Calculated values only: defect formation energy and maximum gap near the Fermi level of 17 oxygen vacancies in crystals that contain oxygen, obtained with CP2K at the LDA level.

| crystal | crystal structure | defect | defect formation energy (eV) | max. gap near the Fermi level (eV) |
|---|---|---|---|---|
| CaCdO2 | P4/mmm | O vacancy (next to 4 Ca and 2 Cd), cell of 31 atoms | 4.903 | 0.55 |
| Mg4ZnCdO6 | P2/m | O vacancy (site 3 of 4), cell of 23 atoms | 6.980 | 0.62 |
| Ag2O | P4_2/nnm | O vacancy, +1.5% biaxial strain in the (001) plane, cell of 23 atoms | 0.394 | 0.68 |
| GeSn3O8 | Immm | O vacancy (site 3 of 3), cell of 23 atoms | 4.327 | 1.09 |
| SnO | – | O vacancy, sheet, cell of 35 atoms | 4.225 | 1.33 |
| Al2CdSnO6 | P-3m1 | O vacancy (next to 1 Al), cell of 29 atoms | 1.913 | 1.47 |
| Mg2ZnO3 | P2/m | O vacancy (site 3 of 4), cell of 23 atoms | 6.080 | 1.48 |
| VCd2AsO7 | Cm | O vacancy (site 3 of 5), cell of 32 atoms | 4.385 | 1.51 |
| GeO2 | P4_2/mnm | O vacancy, cell of 23 atoms | 2.218 | 1.56 |
| Al2GaInO6 | Cm | O vacancy (next to 3 Al and 1 Ga), cell of 29 atoms | 5.596 | 1.93 |
| TiO2 | P4_2/mnm | O vacancy, cell of 23 atoms | 5.274 | 2.12 |
| ZrTiO4 | Pmc2_1 | O vacancy (next to 1 Ti and 2 Zr), cell of 23 atoms | 6.052 | 2.15 |
| SnSiO4 | I4_1/amd | O vacancy, cell of 35 atoms | 4.944 | 2.23 |
| Mg3Zn2O5 | C2/m | O vacancy (next to 3 Mg and 3 Zn), cell of 29 atoms | 5.483 | 2.57 |
| ZrO2 | P2_1/c | O vacancy (3-fold site), cell of 23 atoms | 0.959 | 2.94 |
| SiGeN2O | Cm | O vacancy (next to 2 Ge), cell of 29 atoms | 3.642 | 3.26 |
| SiO2 | C2 | O vacancy (site 3 of 5), cell of 23 atoms | 5.760 | 5.25 |

At 5.25 eV, the maximum gap near the Fermi level of the O vacancy in SiO2 is the largest in the set, while the O vacancy in CaCdO2 sits at the bottom with 0.55 eV. For these entries, defect formation energy and maximum gap near the Fermi level appear unrelated. For these neutral defects, energies are taken with atoms exchanged with the pure elements.